For 12 crystals of space group I4/mmm, the minimum direct gaps were computed with PBE. The program used was VASP 6.6.1. The table summarises the results. All structures had been relaxed beforehand, using r2SCAN. The mean atomic mass is included for comparison. It is fixed by the formula and is not a computed result.

| crystal | mean atomic mass (u) | minimum direct gap (eV) |
|---|---|---|
| MgZn2O3 | 33.8 | 2.7 |
| CaZn2O3 | 36.5 | 1.8 |
| Nb2O5 | 38.0 | 1.1 |
| In2Ge3O6 | 49.4 | 1.0 |
| RbCuO | 55.0 | 1.2 |
| In2Sn3O6 | 62.0 | 0.3 |
| Ta2O5 | 63.1 | 1.7 |
| Ba3In2O6 | 67.1 | 1.5 |
| Ti2Pb3O7 | 69.1 | 1.9 |
| Zr2Pb3O7 | 76.3 | 2.1 |
| In2Pb3O6 | 86.1 | 1.4 |
| Hf2Pb3O7 | 90.9 | 2.1 |

In this table, minimum direct gap and mean atomic mass show no clear relation to each other. If we separate the 4 crystals that contain indium from the rest, we find an average minimum direct gap of 1.1 eV for this group and 1.8 eV for the remaining crystals.